Calculated basal-plane Drude plasma energy and net spin moment per atom for crystals of space group P4/mmm

Each row is one of 7 crystals of space group P4/mmm. The columns give the basal-plane Drude plasma energy and net spin moment per atom. These are calculated values, obtained with PBEsol in Quantum ESPRESSO 7.5.

| crystal | basal-plane Drude plasma energy (eV) | net moment per atom (μB) |
|---|---|---|
| FeNi | 6.59 | 1.60 |
| Co3Pd | 6.90 | 1.39 |
| CoPd | 6.78 | 1.12 |
| CoAu | 6.51 | 0.88 |
| Ni3Pd | 6.55 | 0.55 |
| NiAg | 5.88 | 0.16 |
| Al2CoRh | 4.23 | 0.04 |

In most cases, the basal-plane Drude plasma energy is higher where the net spin moment per atom is larger. This is a tendency, not a rule. Compare FeNi and Co3Pd. FeNi has the larger net spin moment per atom, 1.60 μB against 1.39 μB. But its basal-plane Drude plasma energy is lower, 6.59 eV against 6.90 eV. The highest basal-plane Drude plasma energy belongs to Co3Pd (6.90 eV). The lowest basal-plane Drude plasma energy belongs to Al2CoRh (4.23 eV). The 3 crystals that contain palladium have a mean basal-plane Drude plasma energy of 6.74 eV. The others have a mean of 5.80 eV.